Calculated longitudinal speed of sound, refractive index and Young's modulus of crystals of space group P4/mmm that contain bromine

The table below lists the calculated longitudinal speed of sound, refractive index and Young's modulus of 10 crystals of space group P4/mmm that contain bromine, obtained with PBEsol in VASP.

| crystal | longitudinal speed of sound (km/s) | long-wavelength refractive index | Young's modulus (GPa) |
|---|---|---|---|
| Rb2IBr | 2.392 | 1.79 | 15.3 |
| Rb2PdBr4 | 2.242 | 1.75 | 16.3 |
| RbKIBr | 2.554 | 1.66 | 16.5 |
| K2HBr | 3.556 | 1.64 | 22.1 |
| Cs2CdPbBr6 | 2.788 | 2.07 | 26.1 |
| KAgBr2 | 3.014 | 2.10 | 26.8 |
| Na2BrCl | 3.883 | 1.66 | 34.4 |
| NaLiBr2 | 3.602 | 1.79 | 36.5 |
| Li2BrCl | 4.493 | 1.82 | 51.8 |
| Li6BrClO2 | 6.379 | 1.86 | 97.1 |

Reading down the column, Li6BrClO2 has the highest Young's modulus, 97.1 GPa, and Rb2IBr the lowest, 15.3 GPa. Young's modulus and longitudinal speed of sound tend to move together here, a higher Young's modulus mostly coming with a higher longitudinal speed of sound. Compare Rb2PdBr4 with Rb2IBr. With 16.3 GPa against 15.3 GPa, Rb2PdBr4 has the higher Young's modulus, and still its longitudinal speed of sound is lower: 2.242 km/s against 2.392 km/s. Splitting the table helps. For the 3 crystals that contain lithium, the mean Young's modulus is 61.8 GPa, and for the remaining ones it is 22.5 GPa.